Elastic constant C12 and elastic constant C44 of crystals of space group Im-3m

I calculated the elastic constant C12 and elastic constant C44 of 18 crystals of space group Im-3m with MACE-MPA-0, using MACE 0.3.16, and collect the results in the table below. I obtained the mean atomic mass from the chemical formula alone, not from the calculations.

```
crystal,C12 (GPa),C44 (GPa),mean atomic mass (u)
NiRu7,318.4,141,96
CoRu7,309.9,153,96
TaW7,245.9,130,183
Mn3AlIr4,230.7,158,120
Fe5Pt3,229.3,126,108
Mn3AlPt4,212.5,112,122
Nb3W5,198.0,86,150
Ta3Mo5,180.7,64,128
V7Pt,167.1,60,69
Mn3AlCo4,140.7,145,53
Ti3AlNi4,139.1,61,51
Ti4Al6Co7,132.2,74,45
Al7Pd3,78.6,34,51
Al7Ni3,69.3,52,36
Ga4Co,58.8,49,68
Ga4Fe,55.0,69,67
AgSe3,26.6,17,86
AgTe3,20.1,11,123
```

Of the crystals in the table, Mn3AlIr4 has the highest elastic constant C44, 158 GPa, and AgTe3 has the lowest, 11 GPa. The elastic constant C44 and the elastic constant C12 broadly go together in this table. A higher elastic constant C44 usually comes with a higher elastic constant C12. The trend breaks down for Mn3AlCo4 relative to Mn3AlPt4. Its elastic constant C44 is higher, at 145 GPa against 112 GPa, but its elastic constant C12 is lower, at 140.7 GPa against 212.5 GPa. The mean elastic constant C44 is 138 GPa among the 3 crystals that contain manganese and 75 GPa among those that do not.